We calculate the volume per atom, density and formation energy of 16 crystals that contain titanium with optB88-vdW in VASP, and the table below gives the results. Unlike the other columns, the mean atomic mass follows directly from the formula.

```
crystal,volume per atom (Å³),density (g/cm³),formation energy (eV/atom),mean atomic mass (u)
TiMo (CsCl type),15.7,7.6,-0.0680,71.91
TiIn (Pmma),19.3,7.0,-0.0844,81.34
Ti3Ga (P6_3/mmc),16.1,5.5,-0.3216,53.33
TiAl (Pmma),16.1,3.9,-0.3753,37.42
Ti3Ru (Cmcm),15.5,6.5,-0.3760,61.17
TiNbRu2 (Heusler),15.3,9.3,-0.4536,85.73
Ti2Co3Pt3 (R-3m),13.7,13.0,-0.5765,107.22
TiAlRu2 (Heusler),14.1,8.2,-0.7638,69.25
TiMoN (I4_1md),12.1,7.2,-0.9550,52.61
TiC (rock salt),10.2,4.9,-0.9759,29.94
Hf3TiN4 (P4/mmm),11.2,11.8,-1.9489,79.92
Zr4TiN5 (R-3m),11.6,6.9,-1.9538,48.28
Hf4TiN5 (R-3m),11.3,12.3,-1.9562,83.19
CdTiO3 (R3c),11.6,6.0,-2.5189,41.65
Sr2TiSnO6 (P4/mbm),12.8,5.7,-3.0194,43.78
CaTiO3 (R3c),11.5,3.9,-3.5035,27.19
```

Of all entries, TiMo shows the highest formation energy (-0.0680 eV/atom) and CaTiO3 the lowest formation energy (-3.5035 eV/atom). We see formation energy and volume per atom move together in most rows: a crystal with a higher formation energy usually has a larger volume per atom. The tendency does not hold for TiC and Sr2TiSnO6. Although TiC has the higher formation energy of the two, -0.9759 eV/atom against -3.0194 eV/atom, its volume per atom of 10.2 Å³ is smaller than the 12.8 Å³ of Sr2TiSnO6. The mean formation energy comes to -3.0139 eV/atom for the 3 crystals that contain oxygen and to -0.8315 eV/atom for the others.